Outward shift of the neighbours and maximum shift of a host atom across a set of point defects in crystals that contain tungsten

Here are the outward shift of the neighbours and maximum shift of a host atom I got for 10 point defects in crystals that contain tungsten. All values were calculated in LAMMPS 22 Jul 2025 with EAM.

```
crystal  crystal structure                                             defect  mean outward shift of neighbours (Å)  max. shift of a host atom (Å)
W2Mo             CdI2 type                 W-on-Mo antisite, cell of 27 atoms                                 0.002                           0.01
TaWMo                 P3m1                Mo-on-Ta antisite, cell of 27 atoms                                 0.001                           0.02
TaWMo2             Heusler                Mo-on-Ta antisite, cell of 32 atoms                                 0.000                           0.02
Ta3WMo2               Amm2  Ta-on-Mo antisite (8-fold site), cell of 24 atoms                                −0.006                           0.03
Ta8W                I4/mmm  W-on-Ta antisite (14-fold site), cell of 27 atoms                                −0.014                           0.04
AgW3                  P2/m                       Ag vacancy, cell of 23 atoms                                −0.024                           0.11
WMo5                P4/mmm         Mo vacancy (site 2 of 3), cell of 23 atoms                                −0.040                           0.07
W7Mo                  C2/m                       Mo vacancy, cell of 31 atoms                                −0.056                           0.08
Ta2W                P4/mmm                        W vacancy, cell of 23 atoms                                −0.073                           0.10
TiW                   Cmmm                        W vacancy, cell of 31 atoms                                −0.084                           0.11
```

Averaged over the 6 crystals that contain molybdenum, the maximum shift of a host atom was 0.04 Å. For the others the mean was 0.09 Å. The maximum shift of a host atom and the outward shift of the neighbours tended to move in opposite directions: where the maximum shift of a host atom was larger, the outward shift of the neighbours was mostly smaller. The Ag vacancy in AgW3 and the Mo vacancy in W7Mo did not fit this. The maximum shift of a host atom of the Ag vacancy in AgW3 was larger (0.11 Å against 0.08 Å), but its outward shift of the neighbours was larger, −0.024 Å against −0.056 Å.